The following table lists 8 crystals that contain aluminium together with their density, effective electron mass and mean nearest-neighbour distance, values that were obtained from PBEsol calculations carried out in VASP 6.6.1.

```
crystal,structure,density (g/cm³),electron mass (mₑ),mean nearest-neighbour distance (Å)
AlAsO4,P3_121,3.304,0.51,1.706
Al6GaP7,R3m,2.605,0.33,2.366
Al3Sb2P,Imm2,3.782,0.36,2.475
Al3GaB2N6,P3m1,3.886,0.40,1.727
AlIn3P4,Cm,4.277,0.09,2.452
Al5InSb4As2,Cm,4.407,0.12,2.565
ScAl6GaN8,P1,3.660,0.30,1.904
AlSbO4,P3_121,3.838,0.47,1.781
```

As a rough tendency, rather than a strict rule, the mean nearest-neighbour distance is smaller for those crystals whose effective electron mass is larger. An exception can be seen in Al3Sb2P compared with ScAl6GaN8, since Al3Sb2P has a larger effective electron mass (0.36 mₑ as opposed to 0.30 mₑ) but a larger mean nearest-neighbour distance (2.475 Å as opposed to 1.904 Å). Of all the crystals listed, Al5InSb4As2 shows the largest mean nearest-neighbour distance (2.565 Å), while the smallest mean nearest-neighbour distance belongs to AlAsO4 (1.706 Å).